Computed densities of states near the Fermi level of crystals that contain iridium

We computed densities of states near the Fermi level with LDA in FLEUR for 11 crystals that contain iridium, and the table gives the results. The crystal structures had been relaxed beforehand, using r2SCAN. Unlike the other columns, the mean atomic mass needs no calculation, since the formula fixes it.

```
crystal             DOS within 0.2 eV of the Fermi level (states/eV per atom)  mean atomic mass (u)
Sr2TiIrO6 (P4/mmm)                                                        0.4                 51.13
Al4CuIr (P4/mmm)                                                          0.4                 60.62
Al3NiIrRu (P3m1)                                                          0.5                 72.15
Al4Ni2PtIr (Pmm2)                                                         0.3                 76.58
Al2CuIr (Cmme)                                                            0.1                 77.43
Al3Ir2 (P-3m1)                                                            0.5                 93.08
IrSe2 (rutile)                                                            1.1                116.72
SrIrAs (P6_3/mmc)                                                         0.8                118.25
Ni2Ir7 (P-31m)                                                            1.3                162.55
HfIr3 (Cu3Au type)                                                        0.7                188.79
PtIr (R-3m)                                                               1.3                193.65
```

A mean density of states near the Fermi level of 0.4 states/eV per atom holds for the 5 crystals that contain aluminium, while the rest average 0.9 states/eV per atom. The mean atomic mass and the density of states near the Fermi level tend to go up together: where the mean atomic mass is higher, the density of states near the Fermi level is mostly higher as well. Look at Al2CuIr and Sr2TiIrO6 to see that the rule is not strict: Al2CuIr has a higher mean atomic mass (77.43 u against 51.13 u), but a lower density of states near the Fermi level (0.1 states/eV per atom against 0.4 states/eV per atom). IrSe2 and HfIr3 form one more exception. Although HfIr3 has the higher mean atomic mass (188.79 u, compared with 116.72 u for IrSe2), the density of states near the Fermi level of HfIr3 is lower, at 0.7 states/eV per atom against 1.1 states/eV per atom.